Maximum atomic spin moment, substitution energy and distance to the site's neighbours of gallium-doped crystals

Values of maximum atomic spin moment, substitution energy and distance to the site's neighbours for 10 gallium-doped crystals are given below. They were calculated with the unnamed code at the PBEsol level.

```
crystal    crystal structure                                                                defect  max. spin moment of an atom (μB)  substitution energy (eV)  mean distance to neighbours (Å)
FeCo3                  P-6m2                                            Ga-doped, cell of 36 atoms                             2.200                      -0.8                             2.49
MnAlFe2                 Immm  Ga-doped, +0.75% biaxial strain in the (100) plane, cell of 32 atoms                             2.131                       0.4                             2.43
Fe2Si                 I4/mmm                                            Ga-doped, cell of 27 atoms                             1.246                       1.0                             2.41
HfCoNiSi2              I-4m2                                            Ga-doped, cell of 25 atoms                             0.177                       1.1                             2.32
MnSnO3                   R3c                                            Ga-doped, cell of 40 atoms                             3.859                      -0.6                             2.05
Sr2SnO4                 Cmce                                            Ga-doped, cell of 28 atoms                             0.176                       1.5                             1.99
MnB2                  P6/mmm                                            Ga-doped, cell of 24 atoms                             2.119                       3.4                             1.96
Sn3N4                   P31c                                            Ga-doped, cell of 28 atoms                             0.219                       0.5                             1.93
SiGeN2O                 P2_1                                            Ga-doped, cell of 30 atoms                             0.138                       4.3                             1.87
Si2GeO6                   C2                                            Ga-doped, cell of 36 atoms                             0.115                       2.1                             1.82
```

A larger distance to the site's neighbours tends to go with a lower substitution energy. This is a tendency, not a strict rule. An exception: Ga-doped Fe2Si has a larger distance to the site's neighbours than Ga-doped MnSnO3 (2.41 Å against 2.05 Å), yet its substitution energy of 1.0 eV is higher than the -0.6 eV of Ga-doped MnSnO3. Ga-doped HfCoNiSi2 is another exception. It has the larger distance to the site's neighbours (2.32 Å against 1.93 Å for Ga-doped Sn3N4), but its substitution energy is higher: 1.1 eV against 0.5 eV. The mean distance to the site's neighbours is 2.44 Å for crystals that contain iron, of which there are 3. For the rest it is 1.99 Å. Ga-doped FeCo3 and Ga-doped Si2GeO6 mark the two ends of the distance to the site's neighbours range. The value is 2.49 Å for Ga-doped FeCo3 and 1.82 Å for Ga-doped Si2GeO6. Each defect is neutral. Its energy assumes that atoms are exchanged with the pure elements.